Results of a calculation of band gaps for crystals that contain oxygen

In a series of GPAW calculations with RPBE, the band gaps were determined for 17 crystals that contain oxygen, and the table summarizes the outcome. As a preliminary step, the crystal structures had been relaxed with r2SCAN, and these structures were then used unchanged. Unlike the other columns, the mean atomic mass was not calculated but derived from the formula of each crystal.

```
crystal         structure  band gap (eV)  mean atomic mass (u)
Ba2HfPbO6          P4/mmm           0.61                    76
Hf3NbO8             P-4m2           0.00                    63
SrSn2PbO6           I-42m           1.69                    63
BaNb2Al2Pb3O12       I4mm           1.09                    60
SrNb2PbO6           I-42m           0.00                    58
In2O3                Pnma           0.45                    56
Hf2SiSnO8            Imm2           2.72                    53
Hf2SiSnO8            Cmm2           3.16                    53
LuAlO3                 Cm           2.43                    50
BaAl2PbO6          P4/mmm           0.00                    49
Y2O3                P-3m1           4.31                    45
AlInO3                 Cm           1.91                    38
ZrTiO4              P-4m2           2.45                    34
AlGa3O6                R3           3.58                    33
YAlO3                  Cm           2.38                    33
AlGaO3                 Cm           3.39                    29
TiO2               P3_221           3.48                    27
```

- Splitting the table into the 3 crystals that contain niobium and the rest, we obtain mean band gap values of 0.36 eV and 2.33 eV, respectively.
- A general tendency emerges from the data, in that a lower mean atomic mass is usually found in crystals with a larger band gap.
- An exception to the trend appears when SrSn2PbO6 is compared with BaAl2PbO6. The band gap of SrSn2PbO6, 1.69 eV, is larger than that of BaAl2PbO6, 0.00 eV, and still its mean atomic mass is higher, 63 u against 49 u.
- In the results for Hf2SiSnO8 (Cmm2) and AlInO3, the expected ordering is broken once more, as the mean atomic mass of Hf2SiSnO8 (Cmm2), 53 u, is higher than the 38 u of AlInO3, even though Hf2SiSnO8 (Cmm2) has the larger band gap, with 3.16 eV compared with 1.91 eV.